**Crystals that contain silver and their calculated effective hole mass and effective electron mass**

The following table gives effective hole mass and effective electron mass for 9 crystals that contain silver. The values were obtained from r2SCAN calculations performed with VASP 6.6.1. The mean atomic mass requires no calculation beyond the formula and is given for reference.

| crystal | structure | mean atomic mass (u) | hole mass (mₑ) | electron mass (mₑ) |
|---|---|---|---|---|
| CsK3Ti2Ag4Te8 | Amm2 | 99.9 | 0.440 | 1.021 |
| Ga4InAg3S8 | P4/m | 60.9 | 0.873 | 0.538 |
| Ag2SO4 | Fddd | 44.5 | 1.331 | 0.470 |
| AgNbO3 | R-3c | 49.8 | 1.715 | 0.455 |
| Cs2InAgClF5 | I4mm | 61.9 | 1.482 | 0.448 |
| Ag4BrCl3 | P-43m | 77.2 | 0.863 | 0.302 |
| CdAg2I4 | I-42m | 119.4 | 0.620 | 0.276 |
| LaAg2BiSe2O2 | P4mm | 94.2 | 0.697 | 0.194 |
| CuAgHgSiS4 | I-4 | 66.0 | 0.438 | 0.166 |

The largest effective hole mass in the table belongs to AgNbO3 (1.715 mₑ). The smallest belongs to CuAgHgSiS4 (0.438 mₑ). A higher mean atomic mass is, for the most part, accompanied by a smaller effective hole mass.

The tendency does not hold for CdAg2I4 and CuAgHgSiS4. Although CdAg2I4 has a higher mean atomic mass (119.4 u, against 66.0 u for CuAgHgSiS4), its effective hole mass of 0.620 mₑ is larger than the 0.438 mₑ of CuAgHgSiS4. Separating the table into the 3 crystals that contain oxygen and the rest gives mean values of effective hole mass of 1.248 mₑ and 0.786 mₑ, respectively. Ga4InAg3S8 (mean atomic mass 60.9 u, effective hole mass 0.873 mₑ) and Cs2InAgClF5 (mean atomic mass 61.9 u, effective hole mass 1.482 mₑ) are nearly matched in the first property and distinct in the second.